Below are 14 point defects in crystals that contain selenium with their outward shift of the neighbours, gap between filled and empty levels, maximum shift of a host atom and defect formation energy, all computed with PBE+D3(BJ) using the unnamed plane-wave code.

\begin{tabular}{lrrrrrr}
\hline
crystal & crystal structure & defect & mean outward shift of neighbours (Å) & gap between filled and empty levels (eV) & max. shift of a host atom (Å) & defect formation energy (eV) \\
\hline
Ga2In2TeSe3 & Cm & Se-on-Te antisite, +1\% biaxial strain in the (100) plane, cell of 32 atoms & -0.07 & 0.2 & 0.087 & -0.434 \\
Ga3InTe2Se2 & P3m1 & In-on-Ga antisite (next to 1 Ga and 3 Te), cell of 32 atoms & 0.12 & 0.1 & 0.192 & 0.325 \\
WMoSeS3 & P3m1 & Se-on-S antisite (site 2 of 3), cell of 24 atoms & 0.02 & 0.7 & 0.026 & 0.469 \\
HfSeS & P3m1 & Se-on-S antisite, +1.5\% biaxial strain in the (0001) plane, cell of 27 atoms & 0.03 & 0.6 & 0.026 & 0.542 \\
BiSb3Te5Se & R3m & Sb-on-Te antisite (site 3 of 5), cell of 30 atoms & -0.08 & 0.0 & 0.107 & 0.786 \\
GaTlSeS & P3m1 & S vacancy (next to 3 Tl), cell of 31 atoms & -0.15 & 0.3 & 1.025 & 1.229 \\
Sb4Te3Se3 & C2/m & Sb vacancy (next to 4 Se and 2 Te), cell of 29 atoms & -0.01 & 0.0 & 0.432 & 1.605 \\
Sn2SeS3 & Cm & S vacancy (site 2 of 3), +0.75\% biaxial strain in the (100) plane, cell of 35 atoms & 0.05 & 0.1 & 0.585 & 2.086 \\
Ga3InTeSe3 & P3m1 & Te-on-In antisite, −0.75\% biaxial strain in the (0001) plane, cell of 32 atoms & 0.20 & 0.0 & 1.128 & 2.150 \\
In4TeSeS2 & P3m1 & In-on-S antisite (site 1 of 2), cell of 32 atoms & 0.04 & 0.0 & 0.079 & 2.724 \\
Ga2In2Se3S & P3m1 & Se vacancy (site 2 of 3), +1\% biaxial strain in the (0001) plane, cell of 31 atoms & -0.14 & 0.2 & 0.138 & 3.042 \\
WMo3Se8 & P-6m2 & Se vacancy (site 3 of 4), cell of 35 atoms & -0.02 & 0.3 & 0.048 & 3.098 \\
WMo3SeS7 & P3m1 & S-on-W antisite, cell of 48 atoms & 0.02 & 0.2 & 0.064 & 5.605 \\
Zr3Se4S2 & P-3m1 & Zr vacancy (next to 6 Se), cell of 35 atoms & -0.10 & 0.0 & 0.114 & 7.120 \\
\hline
\end{tabular}

The Te-on-In antisite in Ga3InTeSe3 has the largest outward shift of the neighbours in the table (0.20 Å), and the S vacancy in GaTlSeS has the smallest outward shift of the neighbours (-0.15 Å). The table shows no clear relation between gap between filled and empty levels and outward shift of the neighbours. Defect energies are given for neutral defects, with atoms exchanged with the pure elements.